**Computed mean nearest-neighbour distance and minimum direct gap for crystals that contain iridium**

The following table holds 8 crystals that contain iridium together with their mean nearest-neighbour distance and minimum direct gap, all calculated by me with LAK in VASP.

| crystal | structure | mean nearest-neighbour distance (Å) | minimum direct gap (eV) |
|---|---|---|---|
| Ti4CoIr3Sb4 | P-43m | 2.61 | 1.21 |
| IrSbSe | P2_13 | 2.63 | 1.83 |
| IrSbS | P2_13 | 2.53 | 2.08 |
| IrSbTe | P2_13 | 2.70 | 1.44 |
| Zr4CoIr3Sb4 | P-43m | 2.71 | 1.53 |
| TaIrO4 | P2_1/c | 1.99 | 0.89 |
| IrSb3 | Im-3 | 2.67 | 0.30 |
| Hf4CoIr3Sb4 | P-43m | 2.69 | 1.46 |

Among these crystals, the mean nearest-neighbour distance of Zr4CoIr3Sb4 is largest, at 2.71 Å, while that of TaIrO4 is smallest, at 1.99 Å. Knowing the mean nearest-neighbour distance of a crystal in this table tells me little about its minimum direct gap.

Down the group, the mean nearest-neighbour distance goes up at some steps and down at others: Ti4CoIr3Sb4 2.61 Å, Zr4CoIr3Sb4 2.71 Å, Hf4CoIr3Sb4 2.69 Å. For IrSb3 the mean nearest-neighbour distance is 2.67 Å, for Hf4CoIr3Sb4 it is 2.69 Å, nearly the same value. The minimum direct gap, in contrast, is 0.30 eV for IrSb3 and 1.46 eV for Hf4CoIr3Sb4. Calculations of this kind do not show whether all of these crystals can be made, and some exist only on paper.